The following table contains calculated values of the Poisson's ratio, Debye temperature and minimum optical phonon frequency for 11 crystals with the Heusler structure. The calculations were carried out in SevenNet with SevenNet-l3i5.

| crystal | Poisson's ratio | elastic Debye temperature (K) | min. optical phonon at Γ (cm⁻¹) |
|---|---|---|---|
| Ta2IrW | 0.43 | 200 | 21.4 |
| TaFe2W | 0.44 | 198 | 36.1 |
| TaAgRu2 | 0.42 | 232 | 68.9 |
| NbAgRu2 | 0.42 | 249 | 91.7 |
| FeRu2Pb | 0.39 | 232 | 96.3 |
| Ni2WSn | 0.41 | 252 | 105.0 |
| CoRu2Sn | 0.42 | 254 | 114.4 |
| FeRu2Sn | 0.40 | 293 | 125.8 |
| Ru2SiGe | 0.44 | 259 | 149.2 |
| AlNiRu2 | 0.39 | 356 | 168.2 |
| VAlFe2 | 0.38 | 421 | 206.2 |

The highest minimum optical phonon frequency in the table is found for VAlFe2 (206.2 cm⁻¹), the lowest for Ta2IrW (21.4 cm⁻¹). As a rule, the crystals with the higher Debye temperature are also those with the higher minimum optical phonon frequency. This does not hold for Ta2IrW and TaFe2W. The Debye temperature of Ta2IrW is higher (200 K against 198 K), but its minimum optical phonon frequency is lower (21.4 cm⁻¹ against 36.1 cm⁻¹). Averaged over the 3 crystals that contain tantalum, the minimum optical phonon frequency is 42.1 cm⁻¹, and averaged over the others, 132.1 cm⁻¹.